# Results: density and lattice parameter a of crystals of space group I4/mcm that contain platinum

In the table, 9 crystals of space group I4/mcm that contain platinum are listed together with their density and lattice parameter a, obtained from r2SCAN calculations performed in the unnamed plane-wave code. Mean atomic masses were derived from the formulas and are not outputs of the calculations.

```
crystal	mean atomic mass (u)	density (g/cm³)	a (Å)
AlPt3	153.06	17.23	5.47
GaPt3	163.74	18.16	5.50
Pt3Ge	164.47	17.88	5.53
Al2Pt	83.01	8.59	6.04
Mg2Pt	81.23	7.19	6.31
Al5Pt	55.00	5.44	6.37
In2Pt	141.57	11.47	6.65
Tl2Pt	201.28	14.80	6.94
PtPb2	203.16	14.17	7.00
```

In general, the density is higher where the mean atomic mass is higher. A counterexample is PtPb2, whose mean atomic mass (203.16 u) is higher than that of GaPt3 (163.74 u) but whose density (14.17 g/cm³) is lower than the value for GaPt3 (18.16 g/cm³). Although the atoms of PtPb2 are heavier, it is the less dense of the two, because they take up more room: 23.815 Å³ per atom against 14.974 Å³ for GaPt3. The lowest density was calculated for Al5Pt, 5.44 g/cm³, whereas GaPt3 reaches the highest density in the set, 18.16 g/cm³.